For 7 crystals that contain vanadium, net spin moment per atom and formation energy were calculated with PBEsol, using GPAW 26.7.0. The results are tabulated below. Atomic masses were taken from the formulas. They are not calculation output.

| crystal | mean atomic mass (u) | net moment per atom (μB) | formation energy (eV/atom) |
|---|---|---|---|
| Ti3VO8 (Cm) | 27 | 0.08 | -2.8947 |
| Ti2NbVO8 (Pmmm) | 31 | 0.14 | -2.7851 |
| NbVO4 (Pmma) | 35 | 0.33 | -2.4405 |
| VCo3 (I4/mmm) | 57 | 0.50 | -0.1499 |
| ScV3As5 (P-62m) | 64 | 0.29 | 0.0303 |
| VCo2 (CdI2 type) | 56 | 0.47 | 0.0388 |
| V2In3As3 (R32) | 84 | 0.53 | 0.1695 |

As a rule, the mean atomic mass is higher in crystals whose formation energy is higher. VCo2 and VCo3 go against this tendency. VCo2 has the higher formation energy (0.0388 eV/atom against -0.1499 eV/atom), yet its mean atomic mass is lower: 56 u against 57 u. Formation energy ranges from -2.8947 eV/atom for Ti3VO8 to 0.1695 eV/atom for V2In3As3. Mean formation energy: -2.7068 eV/atom for the 3 crystals that contain oxygen, 0.0222 eV/atom for the rest.